For 10 crystals of four elements, the table gives the refractive index and volume per atom as calculated in Quantum ESPRESSO 7.5 at the PBEsol level.

| crystal | long-wavelength refractive index | volume per atom (Å³) |
|---|---|---|
| Sc2AlInN4 (Cm) | 2.95 | 10.817 |
| YAl2InN4 (P3m1) | 2.52 | 13.426 |
| Zn2InPN4 (I-4) | 2.45 | 11.450 |
| MgGa2GeN4 (I-4) | 2.38 | 11.536 |
| ScAl2GaN4 (Pm) | 2.36 | 11.587 |
| Cs2AgBiBr6 (Fm-3m) | 2.34 | 35.005 |
| Ba2ZnMoO6 (Fm-3m) | 2.33 | 13.158 |
| Sr2TaInO6 (I4/m) | 2.12 | 13.276 |
| KAlMo2O8 (P-3m1) | 1.76 | 15.648 |
| RbNaBeF4 (P6_3) | 1.35 | 16.438 |

Of all entries, Sc2AlInN4 has the highest refractive index (2.95) and RbNaBeF4 the lowest refractive index (1.35). The volume per atom and the refractive index tend to move in opposite directions: a larger volume per atom usually comes with a lower refractive index. YAl2InN4 and ScAl2GaN4 go against this tendency. YAl2InN4 has the larger volume per atom (13.426 Å³ against 11.587 Å³), yet its refractive index is higher: 2.52 against 2.36. Cs2AgBiBr6 is another exception: it has the larger volume per atom (35.005 Å³ against 13.276 Å³ for Sr2TaInO6), yet its refractive index is higher (2.34 against 2.12). Averaged over the 5 crystals that contain nitrogen, the refractive index is 2.53. For the rest it is 1.98.